### The density of states near the Fermi level, lattice parameter a, density and Fermi velocity of crystals of the CsCl type that contain palladium

The table lists the density of states near the Fermi level, lattice parameter a, density and Fermi velocity of 6 crystals of the CsCl type that contain palladium, calculated with LDA in GPAW 26.7.0.

```
crystal  DOS within 0.2 eV of the Fermi level (states/eV per atom)  a (Å)  density (g/cm³)  mean Fermi velocity (×10⁵ m/s)
CuPd                                                           1.0   2.93            11.17                           3.126
FePd                                                           1.5   2.97            10.33                           2.656
MnPd                                                           0.7   3.03             9.61                           5.250
InPd                                                           0.3   3.21            11.06                          10.747
ScPd                                                           0.7   3.23             7.46                           6.220
LuPd                                                           0.5   3.35            12.41                           8.087
```

In the table, the largest lattice parameter a belongs to LuPd (3.35 Å) and the smallest lattice parameter a to CuPd (2.93 Å). As a tendency, crystals whose lattice parameter a is larger also have a higher Fermi velocity. The tendency does not hold for FePd and CuPd: the lattice parameter a of FePd is larger (2.97 Å against 2.93 Å), but its Fermi velocity, 2.656 ×10⁵ m/s, is lower than that of CuPd, 3.126 ×10⁵ m/s.